**Notes on density of states near the Fermi level and Fermi velocity of crystals of space group P-3m1**

This table holds the density of states near the Fermi level and Fermi velocity of 19 crystals of space group P-3m1, calculated with r2SCAN in VASP. The structures were relaxed beforehand with PBE, not with the method used here. Mean atomic mass is taken from the formula and is not an output of the runs.

| crystal | DOS within 0.2 eV of the Fermi level (states/eV per atom) | mean atomic mass (u) | mean Fermi velocity (×10⁵ m/s) |
|---|---|---|---|
| AuPdSn2 | 0.338 | 135.20 | 10.0 |
| AgPtSn2 | 0.381 | 135.09 | 8.9 |
| NiPtTe2 | 0.623 | 127.24 | 5.3 |
| NiAuSb2 | 0.413 | 124.80 | 7.1 |
| CuPtSn2 | 0.362 | 124.01 | 9.4 |
| InTe2 | 0.550 | 123.34 | 7.6 |
| NiPtSn2 | 0.426 | 122.80 | 8.5 |
| NiAgSb2 | 0.350 | 102.52 | 7.4 |
| CrAuSe2 | 0.214 | 101.73 | 4.1 |
| CoAuAs2 | 0.674 | 101.44 | 4.0 |
| ZnNiSb2 | 0.392 | 91.90 | 5.9 |
| NiCuSb2 | 0.359 | 91.44 | 7.6 |
| VMnSb2 | 0.636 | 87.35 | 3.6 |
| HfMoP2 | 0.387 | 84.10 | 4.0 |
| TaMoN2 | 0.398 | 76.23 | 6.2 |
| TaMnP2 | 0.497 | 74.46 | 4.2 |
| MnNiAs2 | 0.541 | 65.87 | 5.6 |
| VMnAs2 | 0.550 | 63.93 | 3.5 |
| TiMnP2 | 0.519 | 41.19 | 4.2 |

Sorting by Fermi velocity roughly sorts by mean atomic mass too, since higher Fermi velocities tend to come with higher mean atomic masses. An exception is NiCuSb2: its Fermi velocity is higher than that of NiPtTe2 (7.6 ×10⁵ m/s against 5.3 ×10⁵ m/s), yet its mean atomic mass is lower (91.44 u against 127.24 u). I see the same break in the pattern for TaMoN2 compared with CrAuSe2. TaMoN2 has a higher Fermi velocity, 6.2 ×10⁵ m/s to 4.1 ×10⁵ m/s, while its mean atomic mass (76.23 u) is lower than that of CrAuSe2 (101.73 u). I get the highest Fermi velocity for AuPdSn2, at 10.0 ×10⁵ m/s, and the lowest Fermi velocity for VMnAs2, at 3.5 ×10⁵ m/s.